For each of the 10 crystals of space group P31m below, the volume per atom and shear modulus were calculated with PET-OMAD-S+D3(BJ), using UPET.

```
crystal         volume per atom (Å³)  shear modulus (GPa)
In6Sb2As3P                      28.7                   22
In6Sb2AsP3                      27.8                   23
In6SbAs3P2                      27.3                   25
Zn3Cd2HgTe3Se3                  27.1                   15
In6SbAs2P3                      26.9                   24
GeSn5C6                         14.9                   90
Ge5SnC6                         12.3                  132
Si5PbC6                         11.2                  151
ZrSi5C6                         11.0                  121
Si5SnC6                         10.9                  159
```

As a rule, though not always, a larger volume per atom comes with a lower shear modulus. The tendency does not hold for In6Sb2AsP3 and Zn3Cd2HgTe3Se3. Although In6Sb2AsP3 has a larger volume per atom (27.8 Å³, against 27.1 Å³ for Zn3Cd2HgTe3Se3), its shear modulus of 23 GPa is higher than the 15 GPa of Zn3Cd2HgTe3Se3.

The 5 crystals that contain carbon have a mean volume per atom of 12.1 Å³. For the remainder the mean is 27.6 Å³. Of the crystals listed, In6Sb2As3P has the largest volume per atom (28.7 Å³) and Si5SnC6 the smallest (10.9 Å³).